This table covers 11 films with (11-20) faces that contain tellurium. For each of them it gives the minimum direct gap, electron affinity and ionisation energy. The values come from r2SCAN calculations run in VASP 6.6.1. The crystal structures had been relaxed with PBEsol before these calculations.

| crystal | crystal structure | film | minimum direct gap (eV) | electron affinity (eV) | ionisation energy (eV) |
|---|---|---|---|---|---|
| Bi4Te3(11-20) | R-3m | 9.0 Å | 0.4 | 4.032 | 4.20 |
| SnPbTeSe(11-20) | R3m | 6.6 Å | 0.6 | 3.988 | 4.45 |
| Ag6TeO6(11-20) | R-3 | 10.3 Å | 0.7 | 4.653 | 5.18 |
| Ge4SnTe4S(11-20) | R3m | 8.4 Å | 0.9 | 3.978 | 4.78 |
| Al2TeC(11-20) | R3m | 9.1 Å | 0.9 | 3.814 | 4.54 |
| Sn2TeS(11-20) | R-3m | 8.5 Å | 0.9 | 3.814 | 4.61 |
| HgCdTe2(11-20) | R3m | 9.2 Å | 1.3 | 3.996 | 5.28 |
| Pb5TeSe4(11-20) | R-3m | 8.7 Å | 1.3 | 3.644 | 4.89 |
| Cd2HgTe2Se(11-20) | P3m1 | 9.0 Å | 1.5 | 4.012 | 5.48 |
| Mg3Te2S(11-20) | P3m1 | 8.7 Å | 3.0 | 3.047 | 6.09 |
| MgTe(11-20) | wurtzite | 16.0 Å | 3.3 | 2.905 | 6.19 |

In most pairs of crystals, the one with the larger minimum direct gap also has the higher ionisation energy. Compare Ge4SnTe4S(11-20) with Ag6TeO6(11-20). Ge4SnTe4S(11-20) has the larger minimum direct gap of the two, 0.9 eV against 0.7 eV. Its ionisation energy is still lower, 4.78 eV against 5.18 eV. This pair is an exception.